Here you will find 10 point defects in crystals that contain indium, each with its change in volume per atom, substitution energy and distance to the site's neighbours as calculated in UPET at the PET-OMAD-S level.

```
crystal    crystal structure                                                             defect  change in volume (%)  substitution energy (eV)  mean distance to neighbours (Å)
In2TeC                   R3m                                         As-doped, cell of 28 atoms                  3.64                    -3.090                             2.69
Sc2GaInN4               P3m1                                         Sn-doped, cell of 32 atoms                  1.50                     0.758                             2.12
In3Bi3S8                R-3m                                         Zn-doped, cell of 28 atoms                  0.88                    -0.020                             2.58
RbIn2Au4              I4/mcm                                         Cs-doped, cell of 28 atoms                  0.86                     0.134                             3.47
CaIn2               P6_3/mmc                                         Sr-doped, cell of 36 atoms                  0.83                    -0.003                             3.51
InTe                  I4/mcm  Se-doped, +1% biaxial strain in the (001) plane, cell of 32 atoms                 -0.41                    -0.252                             2.64
InCu2Ag3               P-6m2                                         Pd-doped, cell of 24 atoms                 -0.71                    -0.171                             2.86
InAs             zinc blende                                         Ge-doped, cell of 32 atoms                 -0.99                     0.632                             2.49
In2Se3                  P6_1                                         Cl-doped, cell of 30 atoms                 -1.03                    -0.660                             2.81
In                       fcc                                         Ga-doped, cell of 27 atoms                 -1.05                     0.181                             3.26
```

The distance to the site's neighbours and the substitution energy vary largely independently of each other across the table. Although the distance to the site's neighbours is almost the same for As-doped In2TeC and Se-doped InTe, at 2.69 Å and 2.64 Å, the substitution energy differs clearly: -3.090 eV against -0.252 eV.

The defects are neutral, and their energies are for atoms exchanged with the pure elements.